The table below lists the formation energy and volume per atom of 9 crystals that contain hafnium, as I calculated them with PBEsol in VASP. The mean atomic mass is listed for reference and follows from the formula alone.

| crystal | structure | formation energy (eV/atom) | mean atomic mass (u) | volume per atom (Å³) |
|---|---|---|---|---|
| ZrHfNb2W2 | Pmma | -0.033 | 137.2 | 18.7 |
| HfNbNi2 | P4/mmm | -0.229 | 97.2 | 14.7 |
| Hf2N2O | P2 | -2.295 | 80.2 | 12.2 |
| Zr2Hf3N5 | Immm | -1.980 | 78.8 | 11.5 |
| HfNi4AsP | Cmmm | -0.708 | 74.2 | 12.3 |
| Zr7HfN8 | C2/m | -1.974 | 58.1 | 11.7 |
| BaSrHfTiO6 | P4mm | -3.352 | 54.7 | 13.2 |
| HfTi3N4 | Cmmm | -1.939 | 47.3 | 9.9 |
| HfAl2SnO6 | R3 | -2.743 | 44.7 | 10.6 |

Crystals with a larger volume per atom mostly have a higher mean atomic mass as well. One deviation concerns BaSrHfTiO6 and Zr2Hf3N5: with 13.2 Å³ against 11.5 Å³, BaSrHfTiO6 has the larger volume per atom, yet its mean atomic mass, 54.7 u, is lower than the 78.8 u of Zr2Hf3N5. I split the table into the 4 crystals that contain nitrogen and the others. The mean volume per atom is 11.3 Å³ for the first group and 13.9 Å³ for the second. Of the crystals listed, ZrHfNb2W2 has the largest volume per atom (18.7 Å³) and HfTi3N4 the smallest volume per atom (9.9 Å³).